The table below lists the work function and density of states near the Fermi level of 15 films with (11-20) faces, all of which were calculated with LDA in GPAW. Before these calculations, the crystal structures had been relaxed with PBEsol.

```
crystal           crystal structure                     film  work function (eV)  DOS within 0.2 eV of the Fermi level (states/eV per atom)
CoRh(11-20)                 WC type                    7.9 Å                4.79                                                       1.79
BaSi2(11-20)                 P6/mmm                   16.4 Å                3.29                                                       0.43
Si2GeC(11-20)                  P3m1                    5.1 Å                5.16                                                       0.42
CaSi2(11-20)              CdI2 type                    7.8 Å                4.04                                                       0.34
NbSiC2(11-20)                   R3m                    4.8 Å                4.64                                                       0.28
Si3C(11-20)                     R3m                    8.2 Å                4.76                                                       0.29
PtTe(11-20)                    R-3m                    6.0 Å                4.84                                                       0.69
TaN(11-20)                  WC type                    5.9 Å                4.59                                                       0.55
In2AsP(11-20)                  R-3m                    3.9 Å                4.81                                                       0.32
Lu2ScB6(11-20)                    –  10 Å, Sc at the surface                3.95                                                       0.46
Al6Ag(11-20)                    R-3                    7.5 Å                4.31                                                       0.37
Sc5Zr2B14(11-20)                  –  11 Å, Zr at the surface                4.04                                                       0.42
LuB2(11-20)                       –  10 Å, Lu at the surface                3.67                                                       0.41
CoCuSn2(11-20)                P-3m1                    8.0 Å                4.52                                                       0.78
AlCu(11-20)                 WC type                    4.1 Å                4.57                                                       0.43
```

The work function spans a range from 3.29 eV for BaSi2(11-20) up to 5.16 eV for Si2GeC(11-20). Comparing the work function with the density of states near the Fermi level, we find no consistent pattern in these data. With work function values of 4.79 eV and 4.76 eV, CoRh(11-20) and Si3C(11-20) are nearly equal in this respect, while their density of states near the Fermi level values, 1.79 states/eV per atom and 0.29 states/eV per atom, are clearly apart. The 3 crystals that contain boron have a mean work function of 3.89 eV, while the remaining crystals average 4.53 eV.